Distance to the site's neighbours, maximum gap near the Fermi level and change in volume per atom of point defects in crystals that contain silicon from calculation

Below are 11 point defects in crystals that contain silicon. Their distance to the site's neighbours, maximum gap near the Fermi level and change in volume per atom come from PBEsol calculations carried out in Quantum ESPRESSO.

```json
[
  {"crystal": "SiO2", "crystal structure": "P3_221", "defect": "5.56% N", "mean distance to neighbours (Å)": 1.7083, "max. gap near the Fermi level (eV)": 4.07, "change in volume (%)": 0.740},
  {"crystal": "Si3GeO8", "crystal structure": "C2/m", "defect": "12.5% N", "mean distance to neighbours (Å)": 1.8315, "max. gap near the Fermi level (eV)": 2.74, "change in volume (%)": 1.762},
  {"crystal": "ZrHfSi2O8", "crystal structure": "Cm", "defect": "25% V", "mean distance to neighbours (Å)": 1.9423, "max. gap near the Fermi level (eV)": 2.02, "change in volume (%)": 2.634},
  {"crystal": "SiGeO4", "crystal structure": "P2_1/c", "defect": "Ag-doped, cell of 36 atoms", "mean distance to neighbours (Å)": 2.0078, "max. gap near the Fermi level (eV)": 2.00, "change in volume (%)": 4.136},
  {"crystal": "SiGe5N8", "crystal structure": "F-43m", "defect": "3.12% C", "mean distance to neighbours (Å)": 1.9658, "max. gap near the Fermi level (eV)": 1.37, "change in volume (%)": 0.541},
  {"crystal": "Si4SnC5", "crystal structure": "P3m1", "defect": "B-doped, cell of 40 atoms", "mean distance to neighbours (Å)": 1.9594, "max. gap near the Fermi level (eV)": 1.03, "change in volume (%)": 1.029},
  {"crystal": "ZnSiAs2", "crystal structure": "I-42d", "defect": "In-doped, cell of 32 atoms", "mean distance to neighbours (Å)": 2.6166, "max. gap near the Fermi level (eV)": 0.92, "change in volume (%)": 2.053},
  {"crystal": "SiC", "crystal structure": "R3m", "defect": "12.5% N", "mean distance to neighbours (Å)": 1.8892, "max. gap near the Fermi level (eV)": 0.53, "change in volume (%)": -1.045},
  {"crystal": "Si", "crystal structure": "diamond", "defect": "3.12% Al", "mean distance to neighbours (Å)": 2.4221, "max. gap near the Fermi level (eV)": 0.39, "change in volume (%)": 0.756},
  {"crystal": "SrCaSi", "crystal structure": "Pnma", "defect": "25% As", "mean distance to neighbours (Å)": 3.2633, "max. gap near the Fermi level (eV)": 0.34, "change in volume (%)": -0.735},
  {"crystal": "SiGe", "crystal structure": "zinc blende", "defect": "12.5% Ga", "mean distance to neighbours (Å)": 2.4099, "max. gap near the Fermi level (eV)": 0.27, "change in volume (%)": 0.778}
]
```

- The maximum gap near the Fermi level and the distance to the site's neighbours tend to move in opposite directions: a larger maximum gap near the Fermi level usually means a smaller distance to the site's neighbours.
- Ag-doped SiGeO4 and SiC with 12.5% N go against this tendency: Ag-doped SiGeO4 has the larger maximum gap near the Fermi level (2.00 eV against 0.53 eV), yet its distance to the site's neighbours, 2.0078 Å, is larger than that of SiC with 12.5% N, 1.8892 Å.
- In-doped ZnSiAs2 and SiGe with 12.5% Ga also do not follow the rule. Judged by maximum gap near the Fermi level, In-doped ZnSiAs2 ranks above SiGe with 12.5% Ga (0.92 eV against 0.27 eV), whereas its distance to the site's neighbours is larger than that of SiGe with 12.5% Ga, at 2.6166 Å compared with 2.4099 Å.